All 12 films that contain hafnium in the table were calculated in GPAW with PBE, and the work function and surface energy given are the resulting values.

```
crystal            crystal structure    film  work function (eV)  surface energy (J/m²)
HfRu(110)                  CsCl type   6.9 Å                 4.4                    2.3
HfCdAu2Sn2(11-20)                R3m   9.2 Å                 4.4                    0.9
Hf3WO8(100)                     Cmmm   6.8 Å                 4.3                    0.8
HfMoP(10-10)                   P-62m   6.0 Å                 4.0                    2.2
LiHfGa(11-20)                  P-6m2   8.8 Å                 4.0                    1.4
ZrHf(10-10)                     R-3m   6.4 Å                 3.7                    1.6
HfSi(010)                       Pnma   7.6 Å                 3.6                    1.8
ZrHf3(11-20)                   P-6m2   8.0 Å                 3.1                    1.8
ZrHfWN3(010)                    Imm2   6.7 Å                 2.9                    1.4
Hf3TiCN3(110)                   P4mm   9.0 Å                 2.5                    1.4
Zr2HfCN2(010)                   Imm2   9.2 Å                 2.5                    1.5
Hf2TiN3(001)                  I4/mmm  20.2 Å                 2.3                    1.2
```

Taking only the 4 crystals that contain nitrogen, the mean work function is 2.5 eV. For the others it is 3.9 eV. Knowing the surface energy of a crystal in this table tells one little about its work function.